Computed mean nearest-neighbour distance, density and formation energy of crystals of space group Pnma

For 9 crystals of space group Pnma, the mean nearest-neighbour distance, density and formation energy given here were computed at the PBE+D3(BJ) level using CP2K. Unlike the other columns, the mean atomic mass is obtained from the formula rather than from the calculations.

```
crystal  mean nearest-neighbour distance (Å)  mean atomic mass (u)  density (g/cm³)  formation energy (eV/atom)
SrInPb                                  3.21                 136.5             7.12                     -0.4356
SrInSn                                  3.15                 107.0             5.88                     -0.5490
BaCl2                                   3.14                  69.4             3.85                     -2.7965
SrGaIn                                  3.00                  90.7             5.72                     -0.4866
SrInGe                                  2.98                  91.7             5.70                     -0.5083
K3LiGe4                                 2.90                  51.8             3.03                     -0.2805
Sb2Se3                                  2.71                  96.1             5.94                     -0.2383
Li2HClO                                 1.63                  13.3             1.51                     -1.7298
AlHO2                                   1.37                  15.0             3.38                     -2.3652
```

Among the crystals listed, SrInPb has the highest density, at 7.12 g/cm³, while Li2HClO has the lowest, at 1.51 g/cm³. There is a general tendency for the mean atomic mass to increase along with the density, with some departures from it.

The trend does not hold for SrGaIn and SrInGe. Although the density of SrGaIn is higher (5.72 g/cm³ compared with 5.70 g/cm³), its mean atomic mass of 90.7 u is lower than the 91.7 u of SrInGe. Replacing one element by the next one down its group raises the density at each step: SrInGe 5.70 g/cm³, SrInSn 5.88 g/cm³, SrInPb 7.12 g/cm³.